This step of the workflow collects the change in volume per atom and distance to the site's neighbours of 18 gallium-doped crystals, each calculated with PBE using Quantum ESPRESSO.

```
crystal     crystal structure                                                               defect  change in volume (%)  mean distance to neighbours (Å)
ZnCdO2                   P3m1                                           Ga-doped, cell of 36 atoms                -1.750                             1.89
In2CdO4                spinel                                           Ga-doped, cell of 28 atoms                -1.575                             1.97
ZrHfO4                  I-4m2                                           Ga-doped, cell of 30 atoms                -1.359                             2.03
ScN                 rock salt                                           Ga-doped, cell of 32 atoms                -0.733                             2.24
HgCdSe2                 P-4m2  Ga-doped, +0.5% biaxial strain in the (001) plane, cell of 32 atoms                -0.520                             2.51
Pt                        fcc                                           Ga-doped, cell of 27 atoms                -0.293                             2.77
Ba2SrTi3O9               P4mm                                           Ga-doped, cell of 30 atoms                -0.220                             2.01
Zr2Au                  I4/mmm                                           Ga-doped, cell of 27 atoms                -0.117                             3.08
Si5Ge                    P3m1                                           Ga-doped, cell of 36 atoms                 0.022                             2.40
Al2Pt            antifluorite                                           Ga-doped, cell of 24 atoms                 0.107                             2.60
AlRu2Mo               Heusler                                           Ga-doped, cell of 32 atoms                 0.124                             2.65
ZnAl6                    R-3m                                           Ga-doped, cell of 28 atoms                 0.271                             2.85
NiSi2                fluorite                                           Ga-doped, cell of 24 atoms                 0.398                             2.41
RhSi                    P2_13                                           Ga-doped, cell of 32 atoms                 0.709                             2.59
Ge2SiN4                    Cc                                           Ga-doped, cell of 28 atoms                 0.795                             1.93
NiCu6Pt                P4/mmm                                           Ga-doped, cell of 32 atoms                 0.986                             2.59
MgZn5O6                    Cm                                           Ga-doped, cell of 24 atoms                 1.101                             1.92
Si3Ge3N8                   C2                                           Ga-doped, cell of 28 atoms                 2.228                             1.94
```

For these crystals, the change in volume per atom does not follow the distance to the site's neighbours in any clear way. The 5 crystals that contain oxygen have a mean distance to the site's neighbours of 1.96 Å, against 2.50 Å for the rest.